This table reports calculated maximum shift of a host atom and outward shift of the neighbours for 9 point defects in crystals that contain molybdenum. The calculations used PET-MAD-S 1.6 in UPET.

```
crystal      crystal structure                                                     defect  max. shift of a host atom (Å)  mean outward shift of neighbours (Å)
ZrTi3Mo4Si8                 C2         Ti-on-Mo antisite (next to 6 Si), cell of 32 atoms                           0.36                                 0.056
KAgMo2C2                 P-6m2                               Ag vacancy, cell of 23 atoms                           0.05                                 0.003
Al10WMo                   P312           W-on-Al antisite (site 5 of 5), cell of 36 atoms                           0.05                                −0.007
W2Mo3                     C2/m                 Mo vacancy (site 1 of 2), cell of 24 atoms                           0.04                                −0.018
Ir3Mo               Cu3Au type                               Ir vacancy, cell of 31 atoms                           0.07                                −0.027
Hf2NbMoN4                P-6m2                        Mo-on-Hf antisite, cell of 32 atoms                           0.06                                −0.032
Ta2Al12WMo                Pmmm                 Al vacancy (site 2 of 6), cell of 31 atoms                           0.07                                −0.039
WMo2Si6                   C222  Si vacancy (next to 4 Mo, 5 Si and 1 W), cell of 35 atoms                           0.17                                −0.049
MoP                    WC type                               Mo vacancy, cell of 35 atoms                           0.06                                −0.051
```

The maximum shift of a host atom shows no systematic dependence on the outward shift of the neighbours among these crystals. The Ti-on-Mo antisite in ZrTi3Mo4Si8 has the largest outward shift of the neighbours in the table (0.056 Å), and the Mo vacancy in MoP the smallest outward shift of the neighbours (−0.051 Å).